The table lists substitution energy and maximum gap near the Fermi level for 9 boron-doped crystals that contain tin. All values were calculated with r2SCAN in the unnamed code.

<table>
<tr><th>crystal</th><th>crystal structure</th><th>defect</th><th>substitution energy (eV)</th><th>max. gap near the Fermi level (eV)</th></tr>
<tr><td>Si4Ge5Sn</td><td>I-4m2</td><td>B-doped, cell of 30 atoms</td><td>0.95</td><td>0.28</td></tr>
<tr><td>Si2GeSn</td><td>R3m</td><td>B-doped, cell of 28 atoms</td><td>0.66</td><td>0.34</td></tr>
<tr><td>Cu2ZnSnSe4</td><td>I-4</td><td>B-doped, cell of 32 atoms</td><td>1.40</td><td>0.34</td></tr>
<tr><td>Si13Sn</td><td>R3</td><td>B-doped, cell of 28 atoms</td><td>0.89</td><td>0.57</td></tr>
<tr><td>BeSnAsP</td><td>Cc</td><td>B-doped, cell of 32 atoms</td><td>1.83</td><td>0.65</td></tr>
<tr><td>Si3SnC4</td><td>P3m1</td><td>B-doped, −1.5% biaxial strain in the (0001) plane, cell of 32 atoms</td><td>1.93</td><td>1.24</td></tr>
<tr><td>Si5SnC6</td><td>P3m1</td><td>B-doped, cell of 48 atoms</td><td>2.01</td><td>1.26</td></tr>
<tr><td>ZnSnP2</td><td>I-42d</td><td>B-doped, cell of 40 atoms</td><td>1.28</td><td>1.42</td></tr>
<tr><td>Mg2SiSnO6</td><td>R3</td><td>B-doped, cell of 40 atoms</td><td>4.40</td><td>3.77</td></tr>
</table>

Crystals with a higher substitution energy tend to have a larger maximum gap near the Fermi level. Compare B-doped BeSnAsP with B-doped ZnSnP2. The substitution energy is 1.83 eV for B-doped BeSnAsP and 1.28 eV for B-doped ZnSnP2. The maximum gap near the Fermi level is 0.65 eV and 1.42 eV. So B-doped BeSnAsP has the higher substitution energy and yet the smaller maximum gap near the Fermi level. Neutral defects only. Each energy assumes atoms are exchanged with the pure elements.